Crystals that contain molybdenum compared by density and volume per atom

Take 11 crystals that contain molybdenum. Their density and volume per atom were worked out with PBE in VASP, and that is what the table shows. The mean atomic mass isn't a result of the calculations. It follows directly from the formula.

\begin{tabular}{lrrrr}
\hline
crystal & structure & density (g/cm³) & mean atomic mass (u) & volume per atom (Å³) \\
\hline
Rh3MoB & Pm-3m & 10.20 & 83.1 & 13.53 \\
MoSi5 & F-43m & 4.61 & 39.4 & 14.18 \\
MoSi7 & P4/mmm & 4.25 & 36.6 & 14.30 \\
W3MoB & Pm-3m & 14.73 & 131.7 & 14.84 \\
MoSi3 & P-6m2 & 5.02 & 45.1 & 14.89 \\
TiMoS4 & F-43m & 4.95 & 45.3 & 15.22 \\
LiMo & WC type & 5.57 & 51.4 & 15.33 \\
Ti5MoSi & P4/mmm & 4.99 & 51.9 & 17.29 \\
MoS2 & C2/m & 4.55 & 53.4 & 19.49 \\
Zr2Mo & antifluorite & 6.75 & 92.8 & 22.84 \\
Ba2Mo & P6/mmm & 6.43 & 123.5 & 31.91 \\
\hline
\end{tabular}

There is a tendency here: where the mean atomic mass is higher, the density is usually higher too. An exception is MoS2: its mean atomic mass is higher than that of MoSi3 (53.4 u against 45.1 u), yet its density is lower (4.55 g/cm³ against 5.02 g/cm³).

MoS2 is less dense than MoSi3 even though its atoms are heavier, and the reason is that they take up more room, with a volume per atom of 19.49 Å³ against 14.89 Å³. Of all the crystals here, the density is highest for W3MoB (14.73 g/cm³) and lowest for MoSi7 (4.25 g/cm³).